# Table of mean nearest-neighbour distance and density: crystals of four elements

Calculated with PBEsol in VASP, the mean nearest-neighbour distance and density of 14 crystals of four elements are listed here.

```
crystal,structure,mean nearest-neighbour distance (Å),density (g/cm³)
NiIr3Si3Ge,Pm,2.398,11.75
TiTa2V5C4,P3m1,2.052,8.46
TaNbCr4C6,Pmmm,2.060,8.22
CaHf2SnO6,P4/mmm,2.199,7.49
SiGeSn2C4,P-4m2,2.013,6.01
AlIn2AsN2,Cm,2.096,5.71
Ga3In3Sb2As4,P3m1,2.577,5.52
NaAg2BN2,I4/mmm,1.935,5.49
ScGaAsN,P3m1,2.114,4.73
Si5GeSnC5,Pm,1.956,4.29
CsKCdSe2,P-4m2,3.004,4.27
Mg6SnTe3S4,Immm,2.659,4.17
MgZnSi2N4,P2_1,1.820,4.00
Li3AlGa2S6,C2/m,2.468,3.29
```

The highest density is that of NiIr3Si3Ge, at 11.75 g/cm³, and the lowest is that of Li3AlGa2S6, at 3.29 g/cm³. Across these crystals, mean nearest-neighbour distance and density appear unrelated.